**Calculated transverse speed of sound and elastic constant C44 of crystals of space group I-4**

Calculations with PET-OMAD-S, run in UPET, supply the transverse speed of sound and elastic constant C44 of the 20 crystals of space group I-4 in the table. The calculations play no part in the mean atomic mass, which the formula already gives.

| crystal | transverse speed of sound (km/s) | mean atomic mass (u) | C44 (GPa) |
|---|---|---|---|
| ZnIn2Te4 | 1.662 | 115 | 21.4 |
| Al2HgTe4 | 1.744 | 109 | 25.8 |
| ZnGa2Te4 | 1.895 | 102 | 27.8 |
| ZnAl2Te4 | 2.014 | 90 | 27.8 |
| CuAgHgSiSe4 | 1.764 | 89 | 26.1 |
| CuAgHgPbS4 | 1.581 | 88 | 24.1 |
| ZnHgSiSe4 | 1.835 | 87 | 20.6 |
| HfZnCu2Se4 | 1.585 | 86 | 20.8 |
| GeSnSe4 | 1.351 | 85 | 17.4 |
| Ga2HgS4 | 2.107 | 67 | 31.4 |
| BaWMoPbO8 | 1.791 | 63 | 23.3 |
| AlPSe4 | 1.724 | 62 | 22.6 |
| Cd2SiSnP4 | 2.691 | 62 | 42.6 |
| BeCdSi2As4 | 2.910 | 60 | 51.8 |
| AlGaCdS4 | 2.533 | 48 | 32.3 |
| Be2GeSnP4 | 3.646 | 42 | 62.6 |
| Si9Ge | 4.312 | 33 | 61.5 |
| BPS4 | 3.516 | 28 | 35.5 |
| GaPO4 | 2.709 | 27 | 28.7 |
| Si9C | 5.102 | 26 | 79.5 |

At the top of the range in elastic constant C44 stands Si9C with 79.5 GPa. At the bottom stands GeSnSe4 with 17.4 GPa. The elastic constant C44 and the transverse speed of sound mostly rise together in this table.

One exception involves CuAgHgPbS4 and ZnHgSiSe4. Although CuAgHgPbS4 has the higher elastic constant C44, with 24.1 GPa against 20.6 GPa, its transverse speed of sound of 1.581 km/s is lower than that of ZnHgSiSe4, 1.835 km/s. Averaged over the 6 crystals that contain silicon, the elastic constant C44 comes to 47.0 GPa, compared with 28.7 GPa for the rest.